## Lattice parameter a and basal-plane lattice thermal conductivity at 300 K across a set of crystals of space group I-42d that contain sulfur

Below are the lattice parameter a and basal-plane lattice thermal conductivity at 300 K of 8 crystals of space group I-42d that contain sulfur. All values come from calculations with PBEsol in the unnamed code.

| crystal | a (Å) | basal-plane lattice thermal conductivity at 300 K (W/(m K)) |
|---|---|---|
| ZnBeS2 | 5.12 | 21.3 |
| CuInS2 | 5.48 | 11.5 |
| CdZnS2 | 5.61 | 11.9 |
| Cd2SeS | 5.95 | 8.7 |
| MgZnS2 | 5.52 | 13.0 |
| Hg2SeS | 6.01 | 1.0 |
| Mg2SeS | 5.80 | 10.3 |
| Zn2SeS | 5.50 | 17.1 |

- Of all entries, ZnBeS2 shows the highest basal-plane lattice thermal conductivity at 300 K and Hg2SeS the lowest, with 21.3 W/(m K) and 1.0 W/(m K) respectively.
- Taken over the whole table, a lower basal-plane lattice thermal conductivity at 300 K is mostly found together with a larger lattice parameter a.
- With a lattice parameter a of 5.52 Å, MgZnS2 exceeds CuInS2 (5.48 Å) in this respect, yet the basal-plane lattice thermal conductivity at 300 K of MgZnS2, 13.0 W/(m K), is higher than that of CuInS2, 11.5 W/(m K).
- Averaged over the 4 crystals that contain zinc, the basal-plane lattice thermal conductivity at 300 K comes to 15.8 W/(m K). For the others the mean is 7.9 W/(m K).
- Along the series Zn2SeS 17.1 W/(m K), Cd2SeS 8.7 W/(m K), Hg2SeS 1.0 W/(m K), where one element moves down its group, the basal-plane lattice thermal conductivity at 300 K falls at each step.